For this exercise I calculated the densities of states near the Fermi level of 9 crystals that contain selenium with LAK, running VASP 6.6.1, and collected the results in the table below. Before these calculations, I relaxed the crystal structures with a different method, r2SCAN. I did not calculate the mean atomic mass. It comes directly from the chemical formula.

<table>
<tr><th>crystal</th><th>structure</th><th>DOS within 0.2 eV of the Fermi level (states/eV per atom)</th><th>mean atomic mass (u)</th></tr>
<tr><td>Hg4PbSe2S3</td><td>I4mm</td><td>0.241</td><td>126.37</td></tr>
<tr><td>HgPb2Te2Se</td><td>I4/mmm</td><td>0.155</td><td>158.19</td></tr>
<tr><td>PbSe2</td><td>rutile</td><td>0.460</td><td>121.71</td></tr>
<tr><td>Bi2Se3</td><td>R-3m</td><td>0.150</td><td>130.97</td></tr>
<tr><td>Cs4Si3Se3</td><td>Fmm2</td><td>0.274</td><td>85.28</td></tr>
<tr><td>V2CoSe4</td><td>C2/m</td><td>0.589</td><td>68.10</td></tr>
<tr><td>CoNiSe3</td><td>R-3</td><td>0.711</td><td>70.91</td></tr>
<tr><td>Cu3Se2</td><td>P-42_1m</td><td>0.856</td><td>69.72</td></tr>
<tr><td>Li2MoGeSe6</td><td>R-3</td><td>0.382</td><td>65.63</td></tr>
</table>

On the whole, density of states near the Fermi level falls as mean atomic mass rises in this table, though not in every case. Compare CoNiSe3 with Li2MoGeSe6: with mean atomic mass values of 70.91 u and 65.63 u, the mean atomic mass of CoNiSe3 is higher. Its density of states near the Fermi level, however, is higher, at 0.711 states/eV per atom against 0.382 states/eV per atom.